Effective hole mass and band gap of crystals of four elements

For 14 crystals of four elements, the effective hole mass and band gap given below were obtained from GLLB-SC calculations carried out in GPAW. All values refer to crystal structures that had been relaxed with r2SCAN+D3(BJ) in an earlier step.

| crystal | hole mass (mₑ) | band gap (eV) |
|---|---|---|
| PtSnSe2S2 (P2/m) | 0.54 | 1.173 |
| Sb4Te2Se3S (Cm) | 0.70 | 0.830 |
| BiSbS2I2 (Pmn2_1) | 0.71 | 2.782 |
| ZrHfTiS6 (R3) | 0.77 | 1.342 |
| TiPt2Se4S2 (Cm) | 0.81 | 0.761 |
| Bi4S4ICl3 (Pm) | 0.86 | 3.003 |
| W3MoTe2S6 (Pm) | 0.92 | 1.058 |
| WMoSe3S (P2_1/m) | 0.93 | 1.392 |
| Bi4S4I3Cl (Pm) | 0.99 | 3.031 |
| Zr4HfPtS12 (C2/m) | 1.02 | 1.871 |
| Bi2S2ICl (Pmn2_1) | 1.08 | 3.253 |
| BiSb2AsS6 (Cm) | 1.09 | 1.611 |
| WMoTe2S2 (Cm) | 1.46 | 1.395 |
| Mo4Te6SeS (Pm) | 1.55 | 0.608 |

Within this set, the band gap gives no useful indication of the effective hole mass.